# Band gaps of crystals that contain boron

Here are calculated values for 8 crystals that contain boron, covering band gaps, obtained with LDA using FLEUR. Before these calculations, all structures had been relaxed with r2SCAN+D3(BJ). The mean atomic mass in the table is not a calculated result but follows directly from the formula.

| crystal | structure | mean atomic mass (u) | band gap (eV) |
|---|---|---|---|
| BS | R-3m | 21.4 | 1.8 |
| BPS4 | I222 | 28.3 | 1.8 |
| BSe | R-3m | 44.9 | 1.6 |
| BSe | P-3m1 | 44.9 | 1.6 |
| BS | P-3m1 | 21.4 | 1.9 |
| BTe | P-3m1 | 69.2 | 1.5 |
| NbBSe | R-3m | 60.9 | 0.0 |
| BTe | R-3m | 69.2 | 1.3 |

Looking at the band gap, the extremes are BS (P-3m1) at 1.9 eV and NbBSe at 0.0 eV. Crystals with a higher mean atomic mass tend to have a smaller band gap, though the trend is not strict. One pair that goes against the trend is BTe (P-3m1) and NbBSe. The mean atomic mass is 69.2 u for BTe (P-3m1) and 60.9 u for NbBSe, while the band gap is 1.5 eV and 0.0 eV, so the band gap of BTe (P-3m1) is larger despite its higher mean atomic mass. The mean band gap is 1.8 eV over the 3 crystals that contain sulfur and 1.2 eV over the others. Going down the group in the series BS (R-3m) 1.8 eV, BSe (R-3m) 1.6 eV, BTe (R-3m) 1.3 eV, the band gap falls at every step.